The table below lists the lattice parameter c, static permittivity and minimum direct gap of 12 crystals with the rutile structure, all calculated with PBEsol in VASP.

```
crystal   c (Å)  static relative permittivity  minimum direct gap (eV)
MgCl2    3.6996                             8                     4.57
ZnF2     3.1383                             8                     3.37
ThO2     3.7276                            17                     4.21
MgBr2    3.9199                            10                     3.10
ZrO2     3.2431                            35                     3.59
CaBr2    4.3289                             8                     4.35
HfO2     3.1982                            26                     3.89
MgH2     3.0050                            11                     4.41
TiO2     2.9426                           444                     1.83
MgF2     3.0551                             5                     6.92
CeO2     3.6051                            25                     2.20
CaCl2    4.1387                             7                     5.26
```

Broadly speaking, where the minimum direct gap is larger, the static permittivity is lower. Compare ThO2 with ZnF2. Although ThO2 has the larger minimum direct gap of the two (4.21 eV and 3.37 eV), its static permittivity of 17 is higher than the 8 of ZnF2.

Look at TiO2 444, ZrO2 35, HfO2 26. Here one element is replaced by the next one down its group each time, and the static permittivity goes down with every step. The highest static permittivity in this table is that of TiO2, 444, while the lowest is that of MgF2, 5.